### Bulk modulus, elastic constant C33, elastic constant C44 and mean nearest-neighbour distance of crystals that contain tin

Each row of the table is one of 12 crystals that contain tin. The columns give the bulk modulus, elastic constant C33, elastic constant C44 and mean nearest-neighbour distance from r2SCAN+rVV10 calculations. The unnamed code was used for all of them. Not every crystal in this list is known to be makeable. Calculations of this kind do not settle that. A few exist only on paper.

| crystal | structure | bulk modulus (GPa) | C33 (GPa) | C44 (GPa) | mean nearest-neighbour distance (Å) |
|---|---|---|---|---|---|
| Sn3I5Br | P3m1 | 15.3 | 20.1 | 6 | 3.1418 |
| SiSnS4 | P-4m2 | 32.5 | 27.9 | 12 | 2.2858 |
| SnSeS | P3m1 | 33.7 | 28.2 | 8 | 2.6298 |
| TiSnSeS3 | P3m1 | 37.2 | 32.5 | 10 | 2.5170 |
| GeSn2Se2S | P3m1 | 38.1 | 36.4 | 31 | 2.7476 |
| Sn3TeSeS | P3m1 | 38.6 | 39.0 | 20 | 2.9193 |
| PtSnS4 | P-3m1 | 42.8 | 27.2 | 12 | 2.4778 |
| ZnGe2SnO5 | P3m1 | 56.0 | 30.8 | 5 | 2.0040 |
| CdSn2Se2S | P3m1 | 60.2 | 77.8 | 30 | 2.8676 |
| Ge3Sn | P-4m2 | 63.5 | 106.3 | 53 | 2.5194 |
| TiSnPb2O6 | P4mm | 135.7 | 154.7 | 51 | 2.0490 |
| HfAl2SnO6 | P4/mmm | 219.3 | 365.9 | 145 | 1.9732 |

The range of the elastic constant C33 runs from 20.1 GPa for Sn3I5Br to 365.9 GPa for HfAl2SnO6. A higher elastic constant C33 usually means a higher bulk modulus in this table. The link is a tendency, not an exact one. One exception is TiSnSeS3 against PtSnS4. TiSnSeS3 has the higher elastic constant C33 (32.5 GPa against 27.2 GPa). Yet its bulk modulus is lower: 37.2 GPa against 42.8 GPa. We see the same break with GeSn2Se2S and ZnGe2SnO5. For GeSn2Se2S, the elastic constant C33 is 36.4 GPa. For ZnGe2SnO5, it is 30.8 GPa. So GeSn2Se2S has the higher elastic constant C33 of the two. Still, its bulk modulus is lower: 38.1 GPa for GeSn2Se2S and 56.0 GPa for ZnGe2SnO5. Consider the 3 crystals that contain oxygen. Their elastic constant C33 averages 183.8 GPa. For all other crystals, the average is 43.9 GPa.